The table lists the maximum zone-centre phonon frequency without LO shift, minimum optical phonon frequency, lattice parameter c and density of 11 crystals of space group I-42d that contain selenium. All values were calculated with r2SCAN in the unnamed code.

```json
[
  {"crystal": "AlAgSe2", "max. phonon at Γ, no LO shift (cm⁻¹)": 360, "min. optical phonon at Γ (cm⁻¹)": 28, "c (Å)": 10.931, "density (g/cm³)": 4.938},
  {"crystal": "AlAuSe2", "max. phonon at Γ, no LO shift (cm⁻¹)": 350, "min. optical phonon at Γ (cm⁻¹)": -29, "c (Å)": 11.141, "density (g/cm³)": 6.547},
  {"crystal": "ZrSe2", "max. phonon at Γ, no LO shift (cm⁻¹)": 268, "min. optical phonon at Γ (cm⁻¹)": 49, "c (Å)": 11.168, "density (g/cm³)": 4.047},
  {"crystal": "Al2GeSe", "max. phonon at Γ, no LO shift (cm⁻¹)": 395, "min. optical phonon at Γ (cm⁻¹)": 94, "c (Å)": 11.577, "density (g/cm³)": 3.600},
  {"crystal": "Zn2TeSe", "max. phonon at Γ, no LO shift (cm⁻¹)": 209, "min. optical phonon at Γ (cm⁻¹)": 64, "c (Å)": 11.771, "density (g/cm³)": 5.487},
  {"crystal": "TlCuSe2", "max. phonon at Γ, no LO shift (cm⁻¹)": 191, "min. optical phonon at Γ (cm⁻¹)": 45, "c (Å)": 11.845, "density (g/cm³)": 6.880},
  {"crystal": "MgCdSe2", "max. phonon at Γ, no LO shift (cm⁻¹)": 291, "min. optical phonon at Γ (cm⁻¹)": 54, "c (Å)": 12.093, "density (g/cm³)": 4.447},
  {"crystal": "TlAgSe2", "max. phonon at Γ, no LO shift (cm⁻¹)": 175, "min. optical phonon at Γ (cm⁻¹)": 24, "c (Å)": 12.272, "density (g/cm³)": 6.671},
  {"crystal": "Mg2TeSe", "max. phonon at Γ, no LO shift (cm⁻¹)": 305, "min. optical phonon at Γ (cm⁻¹)": 68, "c (Å)": 12.368, "density (g/cm³)": 3.554},
  {"crystal": "Cd2TeSe", "max. phonon at Γ, no LO shift (cm⁻¹)": 178, "min. optical phonon at Γ (cm⁻¹)": 39, "c (Å)": 12.679, "density (g/cm³)": 5.614},
  {"crystal": "Hg2TeSe", "max. phonon at Γ, no LO shift (cm⁻¹)": 162, "min. optical phonon at Γ (cm⁻¹)": 14, "c (Å)": 12.747, "density (g/cm³)": 7.784}
]
```

Crystals with a higher maximum zone-centre phonon frequency without LO shift mostly have a smaller lattice parameter c. The tendency has exceptions. Mg2TeSe and Zn2TeSe do not fit the tendency. The maximum zone-centre phonon frequency without LO shift is 305 cm⁻¹ for Mg2TeSe and 209 cm⁻¹ for Zn2TeSe. The lattice parameter c is 12.368 Å for Mg2TeSe and 11.771 Å for Zn2TeSe, so the lattice parameter c of Mg2TeSe is larger.

Any phonon frequency below zero in the table is an imaginary frequency. Such a frequency shows that the structure is not stable as given.